# Table of elastic constant C13, elastic constant C11 and minimum optical phonon frequency for crystals of three elements

For 14 crystals of three elements, the elastic constant C13, elastic constant C11 and minimum optical phonon frequency were calculated with PET-MAD-S 1.6 using UPET and are given below. Mean atomic masses are obtained from the chemical formula, not from the calculations.

| crystal | C13 (GPa) | C11 (GPa) | mean atomic mass (u) | min. optical phonon at Γ (cm⁻¹) |
|---|---|---|---|---|
| HfTi2C3 (I4/mmm) | 92.7 | 454 | 51.71 | 164.6 |
| Hf2TiC3 (I4/mmm) | 87.0 | 453 | 73.48 | 124.5 |
| Zr5CN4 (R-3m) | 136.4 | 396 | 52.42 | 101.6 |
| SnPbB12 (P4/mmm) | 44.7 | 389 | 32.55 | -59.0 |
| B2PN (R3m) | 99.0 | 389 | 16.65 | 309.2 |
| Si3Pb3N8 (R-3m) | 96.6 | 357 | 58.42 | 41.2 |
| MoSiGe (I4mm) | 70.5 | 349 | 65.55 | 198.7 |
| TaVAl6 (P4/mmm) | 47.4 | 248 | 49.22 | 135.6 |
| Ga2CS (R3m) | 35.1 | 223 | 45.88 | 108.2 |
| Zr3Ge3N8 (R3) | 61.4 | 222 | 43.12 | 90.7 |
| WPbO4 (I4_1/amd) | 46.0 | 113 | 75.84 | 27.9 |
| Zn6As3P (R-3m) | 48.3 | 112 | 64.80 | -47.4 |
| Ag4AsF (R-3m) | 43.5 | 107 | 87.57 | -29.9 |
| KBaI3 (P4/mbm) | 4.8 | 16 | 111.43 | -43.7 |

As a tendency, the elastic constant C11 is higher for the crystals with a higher elastic constant C13. The tendency fails for Zr3Ge3N8 and SnPbB12. Although Zr3Ge3N8 has the higher elastic constant C13, 61.4 GPa against 44.7 GPa, its elastic constant C11 of 222 GPa is lower than the 389 GPa of SnPbB12. Ga2CS and Zn6As3P form another exception. Although Zn6As3P has the higher elastic constant C13 of the two, at 48.3 GPa compared with 35.1 GPa, its elastic constant C11 of 112 GPa is lower than the 223 GPa of Ga2CS. Crystals that contain nitrogen, 4 in this table, reach a mean elastic constant C13 of 98.3 GPa. The remaining crystals have a mean of 52.0 GPa. The phonon frequencies below follow the usual convention of giving imaginary values as negative numbers. Any such value means the structure is not stable in its present form.